Computed lattice parameter a and density of crystals of space group Pm-3n

Below are 7 crystals of space group Pm-3n with their lattice parameter a and density. The values were calculated with EAM, using LAMMPS 22 Jul 2025.

```
crystal  a (Å)  density (g/cm³)
PtMo3    5.043             12.5
PtW3     5.098             18.7
TaW3     5.112             18.2
ReW3     4.998             19.6
Ta3Pt    5.253             16.9
Ta3Au    5.332             16.2
TaMo3    5.093             11.8
```

In this table the density and the lattice parameter a show no clear relation. The 4 crystals that contain tantalum have a mean lattice parameter a of 5.197 Å. For the others the mean is 5.046 Å.